Calculated volume per atom and formation energy for crystals that contain antimony

Below are the calculated volume per atom and formation energy of 8 crystals that contain antimony. The calculations used rev-vdW-DF2 as implemented in VASP 6.6.1.

\begin{tabular}{lrrr}
\hline
crystal & structure & volume per atom (Å³) & formation energy (eV/atom) \\
\hline
CoRhSb2O6 & P4mm & 11.80 & -1.0014 \\
ZrWSb2Cl2 & P-6m2 & 22.73 & -0.7106 \\
AlSbTe2Se & R3m & 27.89 & -0.3371 \\
B3SbN2 & C2/m & 11.45 & -0.3324 \\
Sb2AsSe2 & C2/m & 26.24 & -0.1753 \\
Sb4As2TeSe3 & Cm & 27.25 & -0.1317 \\
HgGeSb2Te5 & P3m1 & 30.24 & -0.0921 \\
CuGeSb2Te5 & P3m1 & 28.17 & -0.0669 \\
\hline
\end{tabular}

In most pairs of crystals, the one with the higher formation energy also has the larger volume per atom. A departure from this pattern is seen for B3SbN2 and ZrWSb2Cl2. Their formation energies are -0.3324 eV/atom and -0.7106 eV/atom, so B3SbN2 has the higher formation energy, but the volumes per atom are 11.45 Å³ and 22.73 Å³, so the volume per atom of B3SbN2 is smaller. The comparison of Sb2AsSe2 with AlSbTe2Se also runs against the tendency. The formation energy of Sb2AsSe2 is higher (-0.1753 eV/atom versus -0.3371 eV/atom), but its volume per atom is smaller (26.24 Å³ versus 27.89 Å³).